Listed are 9 point defects in crystals that contain sulfur with their maximum shift of a host atom and maximum gap near the Fermi level, each calculated with PBE+D3(BJ) in VASP.

```
crystal    crystal structure                                            defect  max. shift of a host atom (Å)  max. gap near the Fermi level (eV)
Mo4Se3S5                  Pm  Se-on-S antisite (site 1 of 5), cell of 24 atoms                           0.03                               0.645
Hf2SeS3                 P3m1                 Se interstitial, cell of 25 atoms                           1.20                               0.586
Ga4TeSe2S               P3m1                Se-on-S antisite, cell of 32 atoms                           0.05                               0.575
SnS2               CdI2 type                  S interstitial, cell of 28 atoms                           0.64                               0.532
In4Se3S                 P3m1  S-on-Se antisite (site 1 of 3), cell of 32 atoms                           0.03                               0.453
SnSeS                   P3m1  S-on-Se antisite (site 2 of 2), cell of 24 atoms                           0.02                               0.450
In4TeSe2S               P3m1        Se vacancy (site 1 of 2), cell of 31 atoms                           0.27                               0.299
WSeS                   P-6m2         W vacancy (next to 6 S), cell of 35 atoms                           0.31                               0.295
WMo3S8                  Pmm2  S-on-Mo antisite (site 2 of 3), cell of 24 atoms                           0.05                               0.250
```

The maximum gap near the Fermi level of the Se-on-S antisite in Mo4Se3S5, 0.645 eV, is the largest in the table, and that of the S-on-Mo antisite in WMo3S8, 0.250 eV, is the smallest. No clear relation between maximum shift of a host atom and maximum gap near the Fermi level emerges from the table.